## Crystals that contain lithium: density and volume per atom

Calculated with PET-OMAD-S in UPET 0.3.1: density and volume per atom of 7 crystals that contain lithium.

```
crystal            density (g/cm³)  volume per atom (Å³)
Li2ZrF6 (P-31m)               3.66                  11.0
LiO (P4_2/mmc)                1.80                  10.6
LiAl2 (fluorite)              1.96                  17.2
LiSi2 (CdI2 type)             2.00                  17.5
LiYSi (P-62m)                 3.53                  19.4
LiCuBrCl (P3m1)               3.71                  20.8
LiMgIn2 (F-43m)               4.92                  22.0
```

- The table shows a tendency: a larger volume per atom goes mostly with a higher density.
- The tendency does not always hold. For LiSi2, the volume per atom is larger than for Li2ZrF6 (17.5 Å³ against 11.0 Å³), and still its density is lower (2.00 g/cm³ against 3.66 g/cm³).
- Density comes from mean atomic mass over volume per atom. Taking u and Å³, the factor 1.6605 converts the result to g/cm³.
- 22.0 Å³ for LiMgIn2 is the largest volume per atom listed. The smallest is 10.6 Å³, for LiO.